### Table of formation energies for crystals of space group R-3m

Using CP2K with PBE, we computed the formation energies of 15 crystals of space group R-3m. The results are listed in the table. No calculation was needed for the mean atomic mass, as it was obtained from the formula of each crystal.

```
crystal      mean atomic mass (u)  formation energy (eV/atom)
MgPb                          116                     -0.0637
CuPdGe4                        77                     -0.0419
ZrMoGe2                        83                     -0.1610
MgCr4Te8                       96                     -0.3053
SnSiO4                         35                     -1.6582
Ca3P2O8                        24                     -2.7892
Rb2Sn2O3                       65                     -1.3267
Nb5C2N3                        53                     -0.8981
Y2ScGaN4                       44                     -1.3248
InAgS2                         72                     -0.3870
Zr2HfNb2O10                    47                     -2.9431
Rb4PdPtF12                     48                     -2.1474
Ti3Nb2N5                       40                     -1.5027
Ta4V3C7                        69                     -0.6056
Li2ZnAg4Pb                     90                     -0.1571
```

CuPdGe4 came out with the highest formation energy, -0.0419 eV/atom, and Zr2HfNb2O10 with the lowest formation energy, -2.9431 eV/atom. When the crystals were compared, those with a higher mean atomic mass mostly also had a higher formation energy.

This did not hold for MgCr4Te8 and CuPdGe4. The mean atomic mass of MgCr4Te8 was higher, 96 u against 77 u, yet its formation energy was lower, -0.3053 eV/atom against -0.0419 eV/atom. The mean formation energy was -2.1793 eV/atom for the 4 crystals that contain oxygen and -0.6904 eV/atom for the remaining ones.